Table of maximum atomic spin moment and gap between filled and empty levels: point defects in crystals that contain aluminium

Below are 8 point defects in crystals that contain aluminium. Their maximum atomic spin moment and gap between filled and empty levels come from PBE+D3(BJ) calculations run in CP2K. Structural relaxation was done first, with PBEsol, and the calculations here were run on the resulting structures.

```
crystal    crystal structure                                                              defect  max. spin moment of an atom (μB)  gap between filled and empty levels (eV)
Al3GaO6                   R3                                           N-doped, cell of 40 atoms                               0.8                                     1.116
LuAl3O6                   R3                                          Ge-doped, cell of 40 atoms                               0.6                                     0.479
LiAlO2              P4_12_12                                        Al vacancy, cell of 31 atoms                               0.7                                     0.458
Al2O3                   R-3c                                          Ge-doped, cell of 40 atoms                               0.8                                     0.414
AlP                    I-4m2  P vacancy, −2% biaxial strain in the (001) plane, cell of 31 atoms                               0.2                                     0.000
AlGa3O6                   R3                                        Al vacancy, cell of 39 atoms                               0.4                                     0.000
GaAlN2                Pmc2_1                                          Hg-doped, cell of 32 atoms                               0.3                                     0.000
AlIn3As3P               P3m1                          In vacancy (site 1 of 3), cell of 31 atoms                               0.6                                     0.000
```

Sorting by gap between filled and empty levels roughly sorts by maximum atomic spin moment as well, in the same direction. Ge-doped LuAl3O6 and Ge-doped Al2O3 go the other way. Although the gap between filled and empty levels of Ge-doped LuAl3O6 is larger (0.479 eV versus 0.414 eV), its maximum atomic spin moment of 0.6 μB is smaller than the 0.8 μB found for Ge-doped Al2O3. Taking only the 5 crystals that contain oxygen, the mean gap between filled and empty levels comes to 0.493 eV, against 0.000 eV for the remaining ones.